A computational survey of band gaps in crystals that contain oxygen

We report the band gaps of 7 crystals that contain oxygen, calculated at the LDA level with VASP. The crystal structures had previously been relaxed with PBEsol. Unlike the other columns, the mean atomic mass is determined by the formula and not by calculation.

| crystal | structure | band gap (eV) | mean atomic mass (u) |
|---|---|---|---|
| VPb2BiO6 | P4/mmm | 0.00 | 77.03 |
| BaNbO3 | cubic perovskite | 0.00 | 55.65 |
| BaSrZrRuO6 | Pmmm | 0.00 | 51.32 |
| Ba3ZrTi2O9 | P4/mmm | 1.70 | 49.53 |
| RbGaO2 | Fd-3m | 2.47 | 46.80 |
| TaAlO4 | C2/m | 4.01 | 45.32 |
| ZnCdGe4O10 | Amm2 | 0.99 | 39.27 |

The 3 crystals that contain barium have a mean band gap of 0.57 eV, compared with 1.87 eV for the remainder. On the whole, the data show an inverse tendency, with a lower mean atomic mass mostly found alongside a larger band gap. Comparing RbGaO2 with ZnCdGe4O10 illustrates a departure from the trend. With a band gap of 2.47 eV against 0.99 eV, RbGaO2 might be expected to follow the pattern, yet its mean atomic mass of 46.80 u is higher than the 39.27 u found for ZnCdGe4O10.